## Density and lattice parameter a of crystals with the spinel structure

The values in the table were obtained from MACE-MPA-0 calculations in MACE and cover the density and lattice parameter a of 6 crystals with the spinel structure. The column for mean atomic mass was filled in from the formulas, not from the calculations.

```
crystal,mean atomic mass (u),density (g/cm³),a (Å)
CuRh2O4,47.62,6.925,8.615
Na2WO4,41.97,4.876,9.285
In2CdO4,58.01,6.663,9.320
CuRh2S4,56.80,5.456,9.893
CuRh2Se4,83.61,6.864,10.424
In2HgS4,79.78,5.528,11.030
```

The lattice parameter a and the mean atomic mass mostly rose together: crystals with a larger lattice parameter a generally showed a higher mean atomic mass. Na2WO4 did not follow this tendency. Its lattice parameter a was larger than that of CuRh2O4 (9.285 Å against 8.615 Å), yet its mean atomic mass was lower, at 41.97 u against 47.62 u. In this set, the lattice parameter a was largest for In2HgS4, with 11.030 Å, and smallest for CuRh2O4, with 8.615 Å.